Calculated elastic constant C11, elastic constant C12 and mean nearest-neighbour distance of crystals with the zinc-blende structure

Listed are 15 crystals with the zinc-blende structure with their elastic constant C11, elastic constant C12 and mean nearest-neighbour distance, as calculated by PBEsol in GPAW.

| crystal | C11 (GPa) | C12 (GPa) | mean nearest-neighbour distance (Å) |
|---|---|---|---|
| HfC | 171.7 | 163.4 | 2.17 |
| GaN | 275.3 | 161.9 | 1.97 |
| AlN | 286.8 | 159.8 | 1.90 |
| ZrC | 178.7 | 141.2 | 2.18 |
| ScN | 178.6 | 134.8 | 2.10 |
| InN | 174.4 | 118.9 | 2.16 |
| PtGe | 113.9 | 115.7 | 2.40 |
| SnC | 211.7 | 98.6 | 2.18 |
| InP | 96.1 | 53.8 | 2.54 |
| MgS | 71.0 | 51.9 | 2.45 |
| HgSe | 61.1 | 46.7 | 2.66 |
| AgCl | 41.2 | 39.1 | 2.55 |
| HgTe | 52.7 | 37.0 | 2.82 |
| InSb | 63.0 | 34.6 | 2.81 |
| GaBi | 62.1 | 33.1 | 2.74 |

On the whole, the elastic constant C12 is lower where the mean nearest-neighbour distance is larger, although the tendency is not strict. The tendency does not hold for HfC compared with AlN. With mean nearest-neighbour distance values of 2.17 Å and 1.90 Å, their elastic constants C12 are 163.4 GPa and 159.8 GPa, so the elastic constant C12 of HfC is higher. For HfC (2.17 Å) and SnC (2.18 Å), the mean nearest-neighbour distance is nearly the same, whereas the elastic constant C12 is 163.4 GPa for the former and 98.6 GPa for the latter.